Volume per atom and formation energy across crystals that contain nitrogen

For 10 crystals that contain nitrogen we now have volume per atom and formation energy, calculated at the PBE level in SIESTA 5.4.2. They are all in the table.

| crystal | structure | volume per atom (Å³) | formation energy (eV/atom) |
|---|---|---|---|
| TaNb4N5 | Amm2 | 10.969 | −1.3916 |
| Ge3N4 | Fd-3m | 10.498 | 0.0105 |
| ZrHfN2 | Fdd2 | 12.014 | −1.9005 |
| TiWN | P3m1 | 12.312 | −0.9217 |
| GaInAsN | Cm | 19.773 | 0.0129 |
| NbW3CN3 | P3m1 | 10.628 | −0.4861 |
| Ga2B3SbN6 | P3m1 | 9.686 | −0.2525 |
| Al3AsPN | P3m1 | 18.226 | −0.5610 |
| Al3PN2 | I-4m2 | 13.558 | −0.9769 |
| Ga4In4As5N3 | P3m1 | 22.120 | −0.0410 |

Of all crystals in the table, GaInAsN has the highest formation energy (0.0129 eV/atom) and ZrHfN2 the lowest formation energy (−1.9005 eV/atom). We see no clear connection between formation energy and volume per atom for these crystals. The 3 crystals that contain gallium have a mean formation energy of −0.0935 eV/atom. For the others the mean is −0.8896 eV/atom.